Below are work function and density of states near the Fermi level for 18 films that contain niobium. Every value comes from HSE06 calculations done in the unnamed code. For the structures, a prior r2SCAN relaxation was used.

\begin{tabular}{lrrrr}
\hline
crystal & crystal structure & film & work function (eV) & DOS within 0.2 eV of the Fermi level (states/eV per atom) \\
\hline
Ta2NbW5(100) & I4/mmm & 6.8 Å & 4.9 & 0.702 \\
Nb8Au(100) & I4/mmm & 14.5 Å & 3.7 & 0.824 \\
Nb8Ru(101) & I4/mmm & 12.3 Å & 3.6 & 0.738 \\
NbW8(100) & I4/mmm & 19.0 Å & 4.3 & 0.476 \\
NbNi4P2(001) & P4\_2/mnm & 7.0 Å & 4.8 & 0.402 \\
Nb7Ru(100) & I4/mmm & 6.9 Å & 4.6 & 0.904 \\
Ta6Nb(10-10) & R-3 & 10.6 Å & 4.4 & 0.923 \\
Nb5W2(100) & I4/mmm & 6.4 Å & 3.7 & 0.886 \\
NbS(10-10) & NiAs type & 14.1 Å & 4.1 & 0.487 \\
Zr3NbC2N2(11-20) & R-3m & 8.1 Å & 2.8 & 0.272 \\
TaNb4Mo5(110) & P4/mmm & 6.8 Å & 4.7 & 0.938 \\
Nb4WMo5(110) & P4/mmm & 6.8 Å & 4.7 & 0.921 \\
Nb2W(001) & I4/mmm & 14.6 Å & 3.9 & 0.716 \\
Nb2Al3Ni(10-10) & P6\_3/mmc & 8.9 Å & 4.1 & 0.422 \\
NbAl5Ni2(100) & I4/mmm & 5.9 Å & 4.5 & 0.265 \\
Nb2Ni(100) & I4/mcm & 6.2 Å & 3.5 & 0.862 \\
NbWSi2C4(11-20) & P3m1 & 7.8 Å & 4.1 & 0.176 \\
TiNb2Mo3(110) & P4/mmm & 9.0 Å & 4.6 & 0.757 \\
\hline
\end{tabular}

For this set, work function shows no obvious dependence on density of states near the Fermi level. Mean density of states near the Fermi level: 0.872 states/eV per atom for the 3 crystals that contain molybdenum, 0.604 states/eV per atom for all others.